Using UPET and PET-OMat-S, the substitution energy and change in volume per atom were calculated for 12 tungsten-doped crystals, as listed in the table below.

```
crystal   crystal structure                                                              defect  substitution energy (eV)  change in volume (%)
PbTe              rock salt                                           W-doped, cell of 32 atoms                      3.78                −2.385
ScAl              CsCl type                                           W-doped, cell of 32 atoms                      1.95                −1.453
TiNbCo4               F-43m                                           W-doped, cell of 24 atoms                      0.65                −0.747
Zr2Ta5C7               C2/m                                           W-doped, cell of 28 atoms                      1.75                −0.522
TaNbAlCo              F-43m                                           W-doped, cell of 32 atoms                     −0.08                −0.395
TaCo3            Cu3Au type                                           W-doped, cell of 32 atoms                      0.67                −0.395
Ta2Nb3C5               R-3m                                           W-doped, cell of 40 atoms                      1.76                −0.334
Re3N                   Amm2  W-doped, +3% biaxial strain in the (11-20) plane, cell of 32 atoms                      0.28                 0.132
HfTi2CN2              P-3m1                                           W-doped, cell of 24 atoms                      2.45                 0.253
TiPt3            Cu3Au type                                           W-doped, cell of 32 atoms                      3.10                 0.323
VRu               CsCl type                                           W-doped, cell of 32 atoms                      0.93                 0.877
Fe                      bcc                                           W-doped, cell of 32 atoms                      0.08                 1.568
```

W-doped Fe has the largest change in volume per atom in the table, at 1.568 %, and W-doped PbTe the smallest, at −2.385 %. No clear link between the change in volume per atom and the substitution energy shows up in these results. The defects are neutral, and their energies are for atoms exchanged with the pure elements.